r2SCAN calculations in the unnamed code give the distance to the site's neighbours and maximum gap near the Fermi level shown below for 10 tin-doped crystals.

```
crystal     crystal structure                                                               defect  mean distance to neighbours (Å)  max. gap near the Fermi level (eV)
CdSiP2                  I-42d                                           Sn-doped, cell of 32 atoms                            2.686                               0.521
AlGa4InAs6                 Cm                                           Sn-doped, cell of 36 atoms                            2.609                               0.559
CdS                  wurtzite                                           Sn-doped, cell of 48 atoms                            2.757                               0.838
BeAg2SiS4                 I-4                                           Sn-doped, cell of 40 atoms                            2.405                               2.185
GaBO3                    R-3c                                           Sn-doped, cell of 40 atoms                            2.196                               3.250
La2Ti2O7                Fd-3m                                           Sn-doped, cell of 44 atoms                            2.073                               3.405
YScAlInO6                  R3                                           Sn-doped, cell of 40 atoms                            2.060                               3.516
NbAlO4                   C2/m                                           Sn-doped, cell of 36 atoms                            2.036                               3.738
Na3VO4                  I-42m  Sn-doped, +2.4% biaxial strain in the (001) plane, cell of 32 atoms                            1.957                               3.890
ZrO2                   Pca2_1                                           Sn-doped, cell of 24 atoms                            2.163                               4.274
```

Of all entries, Sn-doped CdS has the largest distance to the site's neighbours, at 2.757 Å, and Sn-doped Na3VO4 the smallest, at 1.957 Å. Where the distance to the site's neighbours is larger, the maximum gap near the Fermi level is usually smaller. An exception: Sn-doped ZrO2 has the larger distance to the site's neighbours (2.163 Å against 2.060 Å for Sn-doped YScAlInO6) but a larger maximum gap near the Fermi level (4.274 eV against 3.516 eV). Averaged over the 6 crystals that contain oxygen, the distance to the site's neighbours is 2.081 Å. For the rest it is 2.614 Å.